**Worked example: defect formation energy and maximum atomic spin moment of silver vacancies**

This exercise uses 9 silver vacancies. Their defect formation energy and maximum atomic spin moment come from calculations with PBE in VASP.

```
crystal	crystal structure	defect	defect formation energy (eV)	max. spin moment of an atom (μB)
VAlAg2O4	P-3m1	Ag vacancy, cell of 31 atoms	-0.344	1.56
GaInAg2S4	I-4	Ag vacancy (site 2 of 2), cell of 31 atoms	1.086	0.04
AlAgO2	R-3m	Ag vacancy, cell of 27 atoms	1.147	0.09
LaHf2AgO6	Pmn2_1	Ag vacancy, cell of 39 atoms	0.681	0.14
NiAgO2	R-3m	Ag vacancy, cell of 27 atoms	0.333	1.05
InAgO2	R-3m	Ag vacancy, cell of 27 atoms	1.391	0.09
AgHF2	R-3m	Ag vacancy, cell of 51 atoms	0.609	0.08
Na2CuAgO4	Amm2	Ag vacancy, +0.5% biaxial strain in the (100) plane, cell of 31 atoms	3.489	0.48
Ag2O3	Fdd2	Ag vacancy, cell of 29 atoms	3.641	0.85
```

Of all the crystals, the Ag vacancy in Ag2O3 has the highest defect formation energy. It is 3.641 eV. At the other end stands the Ag vacancy in VAlAg2O4, with -0.344 eV. In this table, knowing the defect formation energy does not tell us much about the maximum atomic spin moment.

All defects here are neutral, and the energies refer to exchange of atoms with the pure elements.